# Computed net spin moments per atom for a set of crystals of space group Amm2

This table gives calculated net spin moments per atom for 7 crystals of space group Amm2. The method is r2SCAN, and the program is VASP. The crystal structures had been relaxed with PBE+U before these calculations. Mean atomic masses are given by the formula of each crystal and are not results of the calculations.

```
crystal,net moment per atom (μB),mean atomic mass (u)
SrLa3Ni2O8,0.214,54
LiV6O15F,0.000,25
Rb4Mn3CuF12,0.200,40
KV6O15F,0.000,26
MgV2Mn2O8,0.000,28
V8Co2O15F5,0.500,29
CaNi2SnO6,0.180,37
```

As a rule, though not without exceptions, a higher mean atomic mass goes with a larger net spin moment per atom in this table. The tendency does not hold for Rb4Mn3CuF12 and V8Co2O15F5. The mean atomic mass of Rb4Mn3CuF12 is higher (40 u against 29 u), but its net spin moment per atom is smaller (0.200 μB against 0.500 μB).

Whether every crystal here can actually be made is not answered by these calculations. Some are known only on paper.